**Crystals of space group P3m1 compared by volume per atom and formation energy**

This table holds 14 crystals of space group P3m1. Each row gives the volume per atom and formation energy, calculated with r2SCAN+D3(BJ) in GPAW.

```json
[
  {"crystal": "TaGe2Sb", "volume per atom (Å³)": 24.29, "formation energy (eV/atom)": 0.36},
  {"crystal": "Pt2TeSeS2", "volume per atom (Å³)": 20.61, "formation energy (eV/atom)": 0.04},
  {"crystal": "ReSnSe2S2", "volume per atom (Å³)": 21.40, "formation energy (eV/atom)": -0.18},
  {"crystal": "Ga4Hg4Se7S", "volume per atom (Å³)": 24.90, "formation energy (eV/atom)": -0.24},
  {"crystal": "Pt5Te3Se6S", "volume per atom (Å³)": 21.60, "formation energy (eV/atom)": -0.41},
  {"crystal": "Al3SbAs2", "volume per atom (Å³)": 24.67, "formation energy (eV/atom)": -0.44},
  {"crystal": "Ga4Te3Se", "volume per atom (Å³)": 28.82, "formation energy (eV/atom)": -0.47},
  {"crystal": "WSnSeS3", "volume per atom (Å³)": 20.68, "formation energy (eV/atom)": -0.48},
  {"crystal": "W2TeSe2S", "volume per atom (Å³)": 20.83, "formation energy (eV/atom)": -0.55},
  {"crystal": "MgCdPI", "volume per atom (Å³)": 30.70, "formation energy (eV/atom)": -0.61},
  {"crystal": "AlGaSeS", "volume per atom (Å³)": 23.21, "formation energy (eV/atom)": -0.84},
  {"crystal": "TiMoTe2S2", "volume per atom (Å³)": 22.08, "formation energy (eV/atom)": -0.85},
  {"crystal": "TiPtSe3S", "volume per atom (Å³)": 21.18, "formation energy (eV/atom)": -0.92},
  {"crystal": "HfPtS4", "volume per atom (Å³)": 20.90, "formation energy (eV/atom)": -1.20}
]
```

Pt2TeSeS2 shows the smallest volume per atom, 20.61 Å³. MgCdPI shows the largest, 30.70 Å³. Compare the volume per atom with the formation energy. No clear trend links them in this set.